We calculated the density of states near the Fermi level and distance to the site's neighbours of 14 point defects in crystals that contain boron with r2SCAN in the unnamed plane-wave code, and the table summarizes the results.

| crystal | crystal structure | defect | DOS within 0.4 eV of the Fermi level (states/eV per atom) | mean distance to neighbours (Å) |
|---|---|---|---|---|
| MgB2 | P6/mmm | Ag-doped, cell of 72 atoms | 0.2 | 2.534 |
| AlMoB | Cmcm | 25% W | 0.2 | 2.353 |
| NaPt3B | P6/mmm | Pd-doped, cell of 30 atoms | 0.3 | 2.180 |
| B13C2 | R-3m | 7.69% N | 0.1 | 1.807 |
| AlGaW2B2 | Amm2 | Ge-doped, cell of 30 atoms | 0.2 | 2.353 |
| Ru2B3 | P6_3/mmc | 4.17% Ga | 0.2 | 2.048 |
| AlGaInBSb4 | Cm | Pb-doped, cell of 32 atoms | 0.1 | 2.910 |
| ThCr2B6 | Immm | 5.56% F | 0.4 | 2.097 |
| WB | I4_1/amd | 12.5% Ta | 0.3 | 2.370 |
| LaBC | I4mm | Ca-doped, cell of 24 atoms | 0.4 | 2.922 |
| ZrB2 | P6/mmm | O-doped, cell of 24 atoms | 0.2 | 2.034 |
| TiB | Pnma | Sc-doped, cell of 32 atoms | 0.5 | 2.438 |
| TiB2 | P6/mmm | Sc-doped, cell of 24 atoms | 0.1 | 2.416 |
| ThOs2B2 | Fddd | 25% Ir | 0.4 | 2.154 |

Knowing the distance to the site's neighbours of a crystal in this table tells you little about its density of states near the Fermi level. Looking at the distance to the site's neighbours column, the largest value is 2.922 Å for Ca-doped LaBC and the smallest is 1.807 Å for B13C2 with 7.69% N.